Films that contain tin: calculated work function and density of states near the Fermi level

We calculated the work function and density of states near the Fermi level of 12 films that contain tin with PBEsol, using VASP 6.6.1, and the results are collected in the following table.

| crystal | crystal structure | film | work function (eV) | DOS within 0.2 eV of the Fermi level (states/eV per atom) |
|---|---|---|---|---|
| GeSn(10-10) | P-3m1 | 7.4 Å, H-capped | 4.25 | 0.059 |
| Ti5Sn2Sb8(101) | – | 11 Å, Sn at the surface | 4.09 | 0.653 |
| Be5Sn5Bi4Sb6(110) | – | 11 Å, Bi at the surface | 4.29 | 0.094 |
| CuAgPdSn(100) | Pmn2_1 | 9.0 Å | 4.64 | 0.381 |
| Ge3Sn3Se4O8(010) | – | 7 Å, Se at the surface | 4.96 | 0.240 |
| FeSn(10-10) | P6/mmm | 16.5 Å | 4.36 | 0.820 |
| InAuPdSn(11-20) | P3m1 | 6.3 Å | 4.46 | 0.513 |
| VRh2Sn(100) | I4/mmm | 4.0 Å | 4.64 | 0.942 |
| InAg2Sn(010) | – | 10 Å, In at the surface | 4.22 | 0.388 |
| AuPdSn8(010) | – | 12 Å, Sn at the surface | 4.09 | 0.452 |
| Ge3Sn3S4O8(010) | – | 7 Å, S at the surface | 5.61 | 0.064 |
| CuAu2Sn3(10-10) | P-3m1 | 11.1 Å | 4.38 | 0.454 |

In the present data, the density of states near the Fermi level gives no reliable indication of the work function.